Computed elastic constant C12, volume per atom and elastic constant C13 for crystals of space group R-3m

Each row is one of 7 crystals of space group R-3m, and the columns give its elastic constant C12, volume per atom and elastic constant C13 as calculated with PET-OMAD-S+D3(BJ) using UPET 0.3.1.

| crystal | C12 (GPa) | volume per atom (Å³) | C13 (GPa) |
|---|---|---|---|
| MgCl2 | 20.7 | 21.0 | 11 |
| Sb2Se3 | 28.7 | 24.8 | 38 |
| Sc6AlN7 | 110.6 | 10.5 | 106 |
| Hf3Ge3N8 | 131.6 | 11.4 | 120 |
| Si3Ge3N8 | 133.9 | 8.9 | 88 |
| Y2Al3In3N8 | 151.9 | 11.1 | 98 |
| Y2Al5InN8 | 162.9 | 10.1 | 51 |

In most cases a crystal with a higher elastic constant C12 than another has a smaller volume per atom. One pair that goes against it is Sb2Se3 (elastic constant C12 28.7 GPa, volume per atom 24.8 Å³) and MgCl2 (elastic constant C12 20.7 GPa, volume per atom 21.0 Å³). Sb2Se3 has the higher elastic constant C12, yet its volume per atom is larger. The 3 crystals that contain aluminium have a mean volume per atom of 10.6 Å³, the others one of 16.5 Å³. The volume per atom ranges from 8.9 Å³ for Si3Ge3N8 up to 24.8 Å³ for Sb2Se3.